For 10 films with (110) faces, the mean nearest-neighbour distance and surface energy were calculated with PET-MAD-S 1.6 using UPET 0.3.1. The results are collected in the following table.

| crystal | crystal structure | film | mean nearest-neighbour distance (Å) | surface energy (J/m²) |
|---|---|---|---|---|
| Nb3W(110) | Fm-3m | 9.2 Å | 2.7309 | 2.456 |
| Zr2HfTi2N5(110) | I4/mmm | 6.7 Å | 2.1422 | 1.367 |
| GeO2(110) | rutile | 12.5 Å | 1.8409 | 1.115 |
| AlInPt(110) | half-Heusler | 11.0 Å | 2.6018 | 1.104 |
| Y2Sc2InN5(110) | I4/mmm | 7.1 Å | 2.2529 | 1.104 |
| CdF2(110) | fluorite | 5.6 Å | 2.2827 | 0.764 |
| SrF2(110) | fluorite | 14.3 Å | 2.4624 | 0.666 |
| Na2Mg2SbAs(110) | Pmma | 6.7 Å | 2.7663 | 0.623 |
| PbSe(110) | rock salt | 8.6 Å | 2.8571 | 0.279 |
| K(110) | bcc | 11.2 Å | 4.6095 | 0.113 |

Of the crystals in the table, Nb3W(110) has the highest surface energy (2.456 J/m²) and K(110) the lowest (0.113 J/m²). On the whole, the surface energy is lower where the mean nearest-neighbour distance is larger, though the tendency is not strict. Nb3W(110) and Y2Sc2InN5(110) run against this tendency. Nb3W(110) has the larger mean nearest-neighbour distance of the two (2.7309 Å against 2.2529 Å), yet its surface energy is higher (2.456 J/m² against 1.104 J/m²).